## Table of defect formation energy and gap between filled and empty levels for oxygen interstitials

Here 16 oxygen interstitials are listed with defect formation energy and gap between filled and empty levels. These values were calculated in Quantum ESPRESSO with PBE.

```json
[
  {"crystal": "Al2GaInO6", "crystal structure": "P-3m1", "defect": "O interstitial, cell of 31 atoms", "defect formation energy (eV)": 2.003, "gap between filled and empty levels (eV)": 2.5},
  {"crystal": "ScInCu2O4", "crystal structure": "P2/m", "defect": "O interstitial, cell of 33 atoms", "defect formation energy (eV)": -0.222, "gap between filled and empty levels (eV)": 0.5},
  {"crystal": "Si11Ge", "crystal structure": "Pmm2", "defect": "O interstitial, cell of 25 atoms", "defect formation energy (eV)": -2.586, "gap between filled and empty levels (eV)": 0.6},
  {"crystal": "AlGaIn2P4", "crystal structure": "P-42m", "defect": "O interstitial, cell of 33 atoms", "defect formation energy (eV)": -2.003, "gap between filled and empty levels (eV)": 1.1},
  {"crystal": "YGa2BiO6", "crystal structure": "R3", "defect": "O interstitial, cell of 31 atoms", "defect formation energy (eV)": 1.522, "gap between filled and empty levels (eV)": 3.0},
  {"crystal": "Hg2SeS", "crystal structure": "P3m1", "defect": "O interstitial, cell of 37 atoms", "defect formation energy (eV)": -0.166, "gap between filled and empty levels (eV)": 0.0},
  {"crystal": "Cu2ZnSnSe4", "crystal structure": "I-42m", "defect": "O interstitial, cell of 33 atoms", "defect formation energy (eV)": -0.068, "gap between filled and empty levels (eV)": 0.0},
  {"crystal": "Ba2TiPbO6", "crystal structure": "P4mm", "defect": "O interstitial, cell of 31 atoms", "defect formation energy (eV)": 1.010, "gap between filled and empty levels (eV)": 0.2},
  {"crystal": "Hf2SiGeO8", "crystal structure": "I-4", "defect": "O interstitial, cell of 25 atoms", "defect formation energy (eV)": 2.516, "gap between filled and empty levels (eV)": 4.4},
  {"crystal": "ScNbO4", "crystal structure": "Cmc2_1", "defect": "O interstitial, cell of 25 atoms", "defect formation energy (eV)": 0.463, "gap between filled and empty levels (eV)": 2.7},
  {"crystal": "LiAg3O2", "crystal structure": "Ibam", "defect": "O interstitial, cell of 25 atoms", "defect formation energy (eV)": 1.320, "gap between filled and empty levels (eV)": 0.1},
  {"crystal": "Al2In3P5", "crystal structure": "R3m", "defect": "O interstitial, cell of 31 atoms", "defect formation energy (eV)": -2.258, "gap between filled and empty levels (eV)": 1.2},
  {"crystal": "CsRbGeF6", "crystal structure": "F-43m", "defect": "O interstitial, cell of 37 atoms", "defect formation energy (eV)": 2.317, "gap between filled and empty levels (eV)": 3.5},
  {"crystal": "GaAl3N4", "crystal structure": "R-3m", "defect": "O interstitial, cell of 33 atoms", "defect formation energy (eV)": 1.869, "gap between filled and empty levels (eV)": 2.9},
  {"crystal": "Na2SO4", "crystal structure": "Fddd", "defect": "O interstitial, cell of 29 atoms", "defect formation energy (eV)": 2.208, "gap between filled and empty levels (eV)": 4.0},
  {"crystal": "ZnSe", "crystal structure": "zinc blende", "defect": "O interstitial, cell of 33 atoms", "defect formation energy (eV)": 0.258, "gap between filled and empty levels (eV)": 1.1}
]
```

Split the table by whether the crystals contain selenium. The 3 that do have a mean gap between filled and empty levels of 0.4 eV. The others have a mean of 2.1 eV. The gap between filled and empty levels and the defect formation energy tend to rise together in this table. One exception is the O interstitial in Al2In3P5. Its gap between filled and empty levels of 1.2 eV exceeds the 0.1 eV of the O interstitial in LiAg3O2. Its defect formation energy, -2.258 eV, is nevertheless lower than the 1.320 eV of the O interstitial in LiAg3O2. All defects here carry no charge. Atoms are exchanged with the pure elements in the energy reference.